Set: 9 crystals that contain tellurium. Quantities: net spin moment per atom and formation energy. Source: PBEsol calculations in VASP. Mean atomic mass is a property of the formula, not an output of the calculations.

```
crystal	structure	net moment per atom (μB)	mean atomic mass (u)	formation energy (eV/atom)
MgMnTe2	P-4m2	1.250	83.61	-0.35
FeTe	zinc blende	1.187	91.72	0.43
CrFeTeSe	P3m1	1.000	78.60	-0.06
Pr2TaSbTe2	P-4m2	0.907	139.96	-0.64
MnPtTeSe	Pma2	0.812	114.15	-0.11
MnZn3Te3Se	Amm2	0.625	89.11	-0.34
MnCoTeC	Pmn2_1	0.558	63.37	0.19
FePb2TeO6	Fm-3m	0.415	69.38	-1.15
MnCdTe2	Pmmm	0.000	105.64	-0.08
```

The net spin moment per atom is largest for MgMnTe2 and smallest for MnCdTe2. The two values are 1.250 μB and 0.000 μB. The net spin moment per atom and the mean atomic mass show no clear relation in this table.